### Results for crystals of three elements: Debye temperature, formation energy, volume per atom and shear modulus

Calculated quantities: Debye temperature, formation energy, volume per atom and shear modulus. Set: 15 crystals of three elements. Method: PBEsol. Program: SIESTA 5.4.2.

| crystal | structure | elastic Debye temperature (K) | formation energy (eV/atom) | volume per atom (Å³) | shear modulus (GPa) |
|---|---|---|---|---|---|
| Zr3WN4 | Pm-3m | 585.25 | -1.69 | 11.4 | 147.6 |
| Zr4PN3 | Pm-3m | 616.89 | -1.68 | 13.5 | 133.0 |
| CdSnF4 | R-3m | 267.81 | -2.32 | 14.6 | 22.0 |
| TaNbP2 | Imm2 | 483.85 | -1.07 | 15.5 | 119.3 |
| ZnCuS4 | P2_1/c | 419.16 | -0.46 | 16.2 | 44.8 |
| TiInAu | half-Heusler | 267.56 | -0.25 | 20.4 | 46.7 |
| LiScSn | half-Heusler | 323.22 | -0.38 | 20.5 | 33.0 |
| SrAg2S2 | P-3m1 | 270.00 | -1.00 | 21.6 | 28.8 |
| Pd3Bi2Te2 | R-3m | 203.36 | -0.26 | 22.5 | 30.9 |
| La4SeS3 | Pm-3m | 299.86 | -2.22 | 25.5 | 42.0 |
| LiInSe2 | I-42d | 188.96 | -0.87 | 26.2 | 12.5 |
| Hg2SeS | P3m1 | 129.45 | -0.28 | 27.5 | 10.3 |
| Mg3Hg2Se5 | I-4m2 | 178.49 | -0.85 | 28.0 | 13.4 |
| Rb4IF3 | Pm-3m | 187.40 | -2.30 | 32.4 | 11.0 |
| AlIn2Sb3 | I-4m2 | 220.19 | -0.09 | 33.0 | 23.6 |

- The highest shear modulus in the table belongs to Zr3WN4 (147.6 GPa), the lowest to Hg2SeS (10.3 GPa).
- In general, where the Debye temperature is higher, the shear modulus is higher too.
- Compare CdSnF4 (Debye temperature 267.81 K, shear modulus 22.0 GPa) with Pd3Bi2Te2 (Debye temperature 203.36 K, shear modulus 30.9 GPa). Here the crystal with the higher Debye temperature has the lower shear modulus.